# Calculated band gap and bulk modulus for crystals that contain phosphorus

Using Quantum ESPRESSO and PBE, we determined the band gap and bulk modulus of 12 crystals that contain phosphorus. The table summarizes these results.

| crystal | band gap (eV) | bulk modulus (GPa) |
|---|---|---|
| CuGePF (P4/mmm) | 0.00 | 75.79 |
| AlGa2SbP2 (P3m1) | 0.00 | 63.59 |
| Y4PTe3 (Pm-3m) | 0.00 | 68.55 |
| Al2PN (P3m1) | 0.00 | 111.02 |
| Al2InP2N (P3m1) | 0.00 | 85.73 |
| Al3AsPN (P3m1) | 0.00 | 89.04 |
| CaIn2SbP (P6_3mc) | 0.00 | 41.97 |
| AlGaPN (P3m1) | 0.00 | 100.94 |
| TiP (rock salt) | 0.00 | 136.60 |
| La4PS3 (Pm-3m) | 0.00 | 79.42 |
| Al2B3PN4 (Imm2) | 0.97 | 226.58 |
| Ga3InP4 (P-43m) | 1.04 | 71.49 |

The values gave no indication of a clear link between the bulk modulus and the band gap. Of the crystals listed, Al2B3PN4 had the highest bulk modulus (226.58 GPa) and CaIn2SbP the lowest (41.97 GPa). Averaged over the 5 crystals that contain nitrogen, the bulk modulus was 122.66 GPa. The remaining crystals averaged 76.77 GPa.